Calculations with PET-OMat-S in UPET gave the substitution energy, change in volume per atom and distance to the site's neighbours of 8 germanium-doped crystals, which the table reports.

```
crystal     crystal structure                      defect  substitution energy (eV)  change in volume (%)  mean distance to neighbours (Å)
Al3BiO6                    R3  Ge-doped, cell of 40 atoms                     0.408                 −1.72                           2.2061
FeSb3                    Im-3  Ge-doped, cell of 32 atoms                     0.483                 −0.67                           2.3391
AlB2P3                 Cmc2_1  Ge-doped, cell of 72 atoms                     1.145                 −0.15                           2.3659
GaAs                 wurtzite  Ge-doped, cell of 36 atoms                     0.931                  0.51                           2.5076
Al3CuRu                  I4mm  Ge-doped, cell of 25 atoms                     1.217                  0.60                           2.7018
WSi2                   I4/mmm  Ge-doped, cell of 27 atoms                     0.736                  0.68                           2.6590
TiNb2MoSi8               C222  Ge-doped, cell of 24 atoms                     0.446                  0.79                           2.8632
Co2NiS4                spinel  Ge-doped, cell of 28 atoms                     0.548                  2.38                           2.3998
```

Across the table, the distance to the site's neighbours mostly increases with the change in volume per atom. Compared with Ge-doped Al3CuRu, Ge-doped Co2NiS4 has a larger change in volume per atom (2.38 % against 0.60 %) but a distance to the site's neighbours that is smaller (2.3998 Å against 2.7018 Å). This pair runs against the tendency. The change in volume per atom is largest for Ge-doped Co2NiS4, at 2.38 %, and smallest for Ge-doped Al3BiO6, at −1.72 %. The defects are neutral, and their energies are for atoms exchanged with the pure elements.